**Comparing films that contain iron by mean nearest-neighbour distance and surface energy**

The table below lists the mean nearest-neighbour distance and surface energy of 15 films that contain iron, all calculated with r2SCAN in the unnamed code.

```
crystal            crystal structure    film  mean nearest-neighbour distance (Å)  surface energy (J/m²)
RbFeCl3(10-10)              P6_3/mmc  12.2 Å                                2.644                  0.115
Sr2Fe2Se2OF2(100)             I4/mmm   6.0 Å                                2.321                  0.915
Zr2Fe(101)                    I4/mcm   6.3 Å                                2.500                  1.940
FeSe2(100)                      Pnnm  11.8 Å                                2.318                  1.729
FeCo4Ni4(001)                 I4/mmm   3.5 Å                                2.406                  2.441
Fe6Co5Ni(010)                   Cmmm  17.8 Å                                2.426                  2.562
FeNi(110)                     P4/mmm   7.0 Å                                2.467                  2.585
TiFeO3(10-11)                    R-3   8.3 Å                                1.866                  1.267
FeCo(110)                  CsCl type   6.0 Å                                2.423                  2.722
FeCo8Ni3(10-10)                P-31m   7.4 Å                                2.374                  2.612
FeSn(10-11)                   P6/mmm   5.2 Å                                2.604                  1.075
Sr2FeO3(010)                    Immm   7.6 Å                                2.123                  1.030
Fe3Pt(311)                Cu3Au type   5.5 Å                                2.518                  2.261
Ba2FeBiO6(110)                 Fm-3m   5.8 Å                                1.997                  0.623
FeAs2(100)                      Pnnm  13.1 Å                                2.317                  2.286
```

As far as this table goes, the mean nearest-neighbour distance and the surface energy seem to be unrelated. No crystal in the table has a mean nearest-neighbour distance above that of RbFeCl3(10-10), which comes to 2.644 Å, and none falls below that of TiFeO3(10-11), at 1.866 Å.